Below you will find 9 crystals that contain cobalt. Their net spin moment per atom, Fermi velocity and degree of spin polarisation near the Fermi level were calculated with LDA, and Quantum ESPRESSO was the program used. As a preparation step, all crystal structures were relaxed with PBEsol.

```
crystal,structure,net moment per atom (μB),mean Fermi velocity (×10⁵ m/s),degree of spin polarisation (%)
GaFe2Co,Heusler,1.363,2.372,59.4
Co3Cu,P4/mmm,1.170,2.818,72.1
Co2NiPt,P4/mmm,1.161,3.311,63.7
CoNi,P4/mmm,1.154,3.369,73.8
Co2NiPd,Cmmm,1.131,3.081,75.0
MnAlCo2,Heusler,1.003,1.497,87.5
CoIr,R-3m,0.728,4.071,6.5
CoCuAg,Imm2,0.535,2.216,76.8
CoNiCuSn,F-43m,0.072,3.541,16.7
```

Looking down the column, MnAlCo2 has the highest degree of spin polarisation near the Fermi level in the table (87.5 %), while CoIr has the lowest (6.5 %). As a general pattern, the degree of spin polarisation near the Fermi level tends to be lower where the Fermi velocity is higher. Some crystals may not follow it. Not every pair follows it. Compare CoNi and GaFe2Co: the Fermi velocity of CoNi is 3.369 ×10⁵ m/s, that of GaFe2Co is 2.372 ×10⁵ m/s, but for the degree of spin polarisation near the Fermi level we find 73.8 % for CoNi and 59.4 % for GaFe2Co, so the degree of spin polarisation near the Fermi level of CoNi is higher.